**Calculated defect formation energy, outward shift of the neighbours and maximum shift of a host atom of point defects in crystals that contain magnesium**

To get a feel for how such data can be read, we start from a table of 10 point defects in crystals that contain magnesium. Their defect formation energy, outward shift of the neighbours and maximum shift of a host atom were calculated with SevenNet-l3i5+D3(BJ) in SevenNet 0.13.0.

| crystal | crystal structure | defect | defect formation energy (eV) | mean outward shift of neighbours (Å) | max. shift of a host atom (Å) |
|---|---|---|---|---|---|
| MgSn2Br6 | P-31m | Sn vacancy, cell of 26 atoms | 1.3 | -0.05 | 0.43 |
| MgTiO3 | R-3 | Ti vacancy, cell of 39 atoms | 15.0 | 0.22 | 0.34 |
| MgCdS2 | P3m1 | Mg vacancy, cell of 35 atoms | 4.8 | -0.10 | 0.24 |
| MgCl2 | R-3m | Cl vacancy, cell of 35 atoms | 0.3 | 0.22 | 0.24 |
| Mg4Ta2Se9 | P-3c1 | Mg vacancy (site 1 of 2), cell of 29 atoms | 3.1 | -0.11 | 0.19 |
| Mg2TiSiO6 | Cm | Mg vacancy (6-fold site), cell of 29 atoms | 7.8 | 0.04 | 0.18 |
| MgSn3O4 | Pmm2 | O vacancy (next to 2 Mg and 2 Sn), cell of 31 atoms | 4.3 | 0.00 | 0.11 |
| Mg3Zn2CdSe6 | P3m1 | Mg-on-Zn antisite (site 2 of 2), cell of 36 atoms | -1.2 | 0.08 | 0.09 |
| MgGa2O4 | spinel | Mg-on-Ga antisite, cell of 28 atoms | -0.1 | 0.06 | 0.08 |
| MgZnCdO3 | P2_1/m | Zn-on-Mg antisite, cell of 24 atoms | 2.9 | 0.03 | 0.06 |

If we compare the defect formation energy with the outward shift of the neighbours, no clear pattern appears in these data.